The table below lists the calculated density and mean nearest-neighbour distance of 13 crystals of three elements. All values were obtained with PET-OMat-S in UPET.

| crystal | structure | density (g/cm³) | mean nearest-neighbour distance (Å) |
|---|---|---|---|
| Cr2AlB2 | Cmmm | 5.38 | 2.0179 |
| ZnNi3C | Pm-3m | 7.91 | 2.0365 |
| InCuO2 | P3m1 | 6.08 | 2.0872 |
| Nb6PbS16 | Amm2 | 3.94 | 2.3912 |
| Al4Ni2Rh | R-3m | 5.65 | 2.4573 |
| CrNi6Mo | Pmm2 | 9.11 | 2.4754 |
| SiGe2Sn | P31m | 4.67 | 2.4860 |
| SmNi2Si3 | P6/mmm | 6.71 | 2.5072 |
| NaBeAs | P6_3/mmc | 3.09 | 2.5305 |
| YVSi2 | Pmc2_1 | 4.65 | 2.5397 |
| MnCoSn2 | Heusler | 9.39 | 2.7220 |
| Mg14SnSb | Amm2 | 2.61 | 3.1426 |
| In2AgSn | P4/mmm | 7.62 | 3.1519 |

For these crystals, knowing the density says little about the mean nearest-neighbour distance. Averaged over the 4 crystals that contain nickel, the density is 7.34 g/cm³. For the remaining crystals the average is 5.27 g/cm³.